# Data on films with (11-20) faces: surface energy, ionisation energy, mean nearest-neighbour distance and band gap

Listed here are 10 films with (11-20) faces together with their surface energy, ionisation energy, mean nearest-neighbour distance and band gap, which were computed with r2SCAN using the unnamed plane-wave code.

```
crystal           crystal structure   film  surface energy (J/m²)  ionisation energy (eV)  mean nearest-neighbour distance (Å)  band gap (eV)
CdHgTeS(11-20)                  R3m  4.5 Å                  0.158                     5.7                                 2.55           1.86
AlBN2(11-20)                   P3m1  5.7 Å                  0.204                     5.4                                 1.58           2.92
ZnSe(11-20)                wurtzite  4.0 Å                  0.324                     6.3                                 2.37           3.24
K2PtC2(11-20)                 P-3m1  7.8 Å                  0.439                     2.6                                 2.03           0.46
Al2In2P3N(11-20)               P3m1  3.8 Å                  0.633                     5.8                                 2.20           2.38
GaAlP2(11-20)                  P3m1  5.7 Å                  0.937                     6.0                                 2.33           1.51
Li2TaSbO6(11-20)                R-3  5.2 Å                  1.176                     6.9                                 1.90           3.34
ScZnAlO4(11-20)                 R3m  6.4 Å                  1.302                     6.3                                 1.88           3.73
LuGaO3(11-20)                   R3c  8.1 Å                  1.363                     6.7                                 1.94           3.10
Al2InN3(11-20)                 P3m1  4.9 Å                  1.927                     5.1                                 1.87           1.11
```

At one end of the range stands Li2TaSbO6(11-20), whose ionisation energy of 6.9 eV is the highest in the table, and at the other end K2PtC2(11-20), with 2.6 eV. The band gap and the ionisation energy tend to rise together: where the band gap is larger, the ionisation energy is mostly higher too. The tendency does not hold for every pair. AlBN2(11-20) has the larger band gap (2.92 eV against 1.51 eV for GaAlP2(11-20)), yet its ionisation energy of 5.4 eV is lower than that of GaAlP2(11-20), at 6.0 eV. The 3 crystals that contain oxygen have a mean ionisation energy of 6.6 eV, while the remaining ones average 5.3 eV.